## Computed volume per atom, band gap and effective electron mass of crystals that contain mercury

We compute the volume per atom, band gap and effective electron mass of 10 crystals that contain mercury with PBEsol, using GPAW, and collect the results in the table.

```
crystal       structure  volume per atom (Å³)  band gap (eV)  electron mass (mₑ)
Cd4HgTe5            I-4                  34.0          0.391                0.03
Zn3CdHgTe5           Cc                  30.2          0.636                0.05
Mg3Zn2Hg3Se8       Cmm2                  26.2          0.619                0.08
BeHg3S4           P-43m                  22.1          0.434                0.09
Zn2BeHg3S6           Cm                  21.3          0.535                0.09
Mg2ZnHgTe4           Cm                  32.2          0.937                0.10
Ga2HgS4            Aem2                  22.4          0.981                0.17
K2Hg3Ge2S8           C2                  25.7          1.423                0.37
Rb2HgF4          I4/mmm                  20.6          1.950                0.62
TiCu2HgS4         I-42m                  19.8          0.351                0.65
```

TiCu2HgS4 shows the largest effective electron mass in the table (0.65 mₑ), while Cd4HgTe5 shows the smallest (0.03 mₑ). Where the effective electron mass is larger, the volume per atom is usually smaller. One exception involves K2Hg3Ge2S8 and Zn2BeHg3S6. The effective electron mass of K2Hg3Ge2S8 is larger (0.37 mₑ against 0.09 mₑ), but its volume per atom is larger (25.7 Å³ against 21.3 Å³). The 4 crystals that contain zinc have a mean effective electron mass of 0.08 mₑ, the others one of 0.32 mₑ.